Crystals that contain oxygen: minimum direct gap and volume per atom

I calculated the minimum direct gap and volume per atom of 13 crystals that contain oxygen with r2SCAN, using VASP, and put the results in the table below. I didn't compute the mean atomic mass. It is simply worked out from the formula.

```
crystal,mean atomic mass (u),minimum direct gap (eV),volume per atom (Å³)
VPb2Se2ClO8 (P2_1),56.2,1.626,15.8
LuCuO2 (R-3m),67.6,3.017,14.6
Ba3Ti2SnO9 (Cmm2),51.4,2.888,13.4
Sr2TaGaO6 (I4/m),52.2,4.580,12.3
Y2TaNbO8 (C2),48.3,4.426,12.3
MgZn2CdSi2O8 (C2),32.3,3.277,12.0
MgCdW2O8 (P2),52.7,3.577,11.8
LaYAl2O6 (R3),37.8,4.775,11.8
ScOF (P2_1/c),26.7,5.153,11.5
NbVO5 (Cc),32.0,2.479,11.2
NbRhO4 (I4_1md),43.3,1.212,11.2
CaCu2O4 (I4_1/a),33.0,0.943,11.0
LiAl2AgO4 (P-6m2),29.1,3.607,10.4
```

For these entries the mean atomic mass and the minimum direct gap look unrelated, at least without a clear trend one way or the other. The mean atomic mass of Ba3Ti2SnO9 (51.4 u) is very close to that of Sr2TaGaO6 (52.2 u). Their minimum direct gap is not: I get 2.888 eV and 4.580 eV. The minimum direct gap ranges from 0.943 eV for CaCu2O4 up to 5.153 eV for ScOF.